For 7 crystals of four elements, the density and mean nearest-neighbour distance were calculated with PBEsol using VASP. The results are given below. Unlike the other columns, the mean atomic mass follows directly from the formula. These calculations do not establish whether all of the crystals can be made. Some of them exist only on paper.

```
crystal      structure  density (g/cm³)  mean nearest-neighbour distance (Å)  mean atomic mass (u)
MnFeNi3Pd3       P-4m2           10.043                               2.5473                 75.77
SrHfPt2Bi2         R3m           11.799                               2.7700                179.04
Y2VAsO8          I-4m2            4.551                               1.8058                 35.97
KScTi2O6        P4/mmm            4.067                               2.0607                 27.58
In2Ag7Au2Sn       Amm2           11.283                               2.8739                124.78
HfTiNO             R3m           10.109                               2.1464                 64.09
Sc2AlGa3N6        P3m1            5.768                               2.1241                 34.18
```

As a rule, though with exceptions, the crystals with a higher mean atomic mass also have a higher density. The tendency does not hold for MnFeNi3Pd3 and HfTiNO. Although MnFeNi3Pd3 has the higher mean atomic mass, 75.77 u compared with 64.09 u, its density of 10.043 g/cm³ is lower than the 10.109 g/cm³ of HfTiNO.